### Films with (0001) faces compared by mean nearest-neighbour distance and surface energy

Computed with PET-MAD-S 1.6 (UPET 0.3.1): mean nearest-neighbour distance and surface energy for 8 films with (0001) faces.

```
crystal         crystal structure    film  mean nearest-neighbour distance (Å)  surface energy (J/m²)
TiW2(0001)              CdI2 type   8.2 Å                               2.5884                   4.07
Zr3N2(0001)                  R-3c  10.5 Å                               2.1730                   2.58
VSi2(0001)                 P6_222  10.5 Å                               2.4585                   2.34
IrRu(0001)                  P-3m1   8.6 Å                               2.6220                   2.28
Ag(0001)                      hcp  11.8 Å                               2.9025                   0.90
CaMg2Sb2(0001)              P-3m1  22.7 Å                               2.9057                   0.60
WPb2(0001)                 P6_222  12.7 Å                               2.8736                   0.46
Te(0001)                   P3_121   6.0 Å                               3.1183                   0.34
```

Where the surface energy is higher, the mean nearest-neighbour distance is mostly smaller. Compare TiW2(0001) and Zr3N2(0001): the surface energy of TiW2(0001) is higher (4.07 J/m² against 2.58 J/m²), while its mean nearest-neighbour distance is larger (2.5884 Å against 2.1730 Å). At 4.07 J/m², the surface energy of TiW2(0001) is the highest here. The surface energy of Te(0001), 0.34 J/m², is the lowest.